**Crystals of space group P4/mmm that contain tungsten compared by elastic constant C44, elastic constant C33, density and shear modulus**

For 14 crystals of space group P4/mmm that contain tungsten, elastic constant C44, elastic constant C33, density and shear modulus were calculated with PET-OMat-S, using UPET. The results are collected below.

| crystal | C44 (GPa) | C33 (GPa) | density (g/cm³) | shear modulus (GPa) |
|---|---|---|---|---|
| Ga5PtW2 | 36 | 229.34 | 12.01 | 44.1 |
| Ti2NiW | 50 | 247.16 | 9.44 | 52.1 |
| CrW2O9 | 59 | 399.31 | 5.56 | 106.6 |
| Al5PtW2 | 73 | 293.48 | 9.42 | 77.8 |
| W2MoO9 | 74 | 567.63 | 5.92 | 130.0 |
| WSeO6 | 75 | 432.34 | 5.50 | 111.6 |
| Ti2Al9W | 76 | 157.91 | 4.62 | 50.5 |
| WTeO6 | 77 | 533.21 | 5.97 | 131.2 |
| TiCo2W | 79 | 252.30 | 11.10 | 56.1 |
| WSO6 | 84 | 448.11 | 5.14 | 113.0 |
| TiAl6W | 91 | 254.66 | 5.30 | 80.7 |
| TiRu2W | 121 | 356.50 | 12.18 | 107.9 |
| NbCo6W | 160 | 333.67 | 11.05 | 122.6 |
| TaRh6W | 186 | 401.84 | 14.00 | 148.1 |

TaRh6W has the highest density in the table (14.00 g/cm³), and Ti2Al9W has the lowest density (4.62 g/cm³). No consistent trend connects the elastic constants C44 to the densities in this set. Going down the group in the series WSO6 5.14 g/cm³, WSeO6 5.50 g/cm³, WTeO6 5.97 g/cm³, the density rises at each step.